# Comparing effective electron mass and phonon-limited electron mobility at 300 K across crystals that contain nitrogen

Below, the table shows the effective electron mass and phonon-limited electron mobility at 300 K of 7 crystals that contain nitrogen, as we calculate them with r2SCAN in VASP. For the mobility, the bands were fitted to HSE06 in VASP, and the electron–phonon couplings come from a GGA in Quantum ESPRESSO.

| crystal | structure | electron mass (mₑ) | electron mobility at 300 K (cm²/(V s)) |
|---|---|---|---|
| Ti2CN4 | P-3m1 | 1.09 | 26.4 |
| Zr2CN4 | P-3m1 | 0.73 | 35.6 |
| BaTaNO2 | P4mm | 0.51 | 56.0 |
| Sc2AlInN4 | P3m1 | 0.27 | 435.5 |
| Al2GaP2N | Imm2 | 0.26 | 620.5 |
| Ga3BP2N2 | P-4m2 | 0.18 | 1203.9 |
| YScIn2N4 | Cm | 0.18 | 1077.0 |

The effective electron mass and the phonon-limited electron mobility at 300 K mostly move in opposite directions: a larger effective electron mass usually comes with a lower phonon-limited electron mobility at 300 K.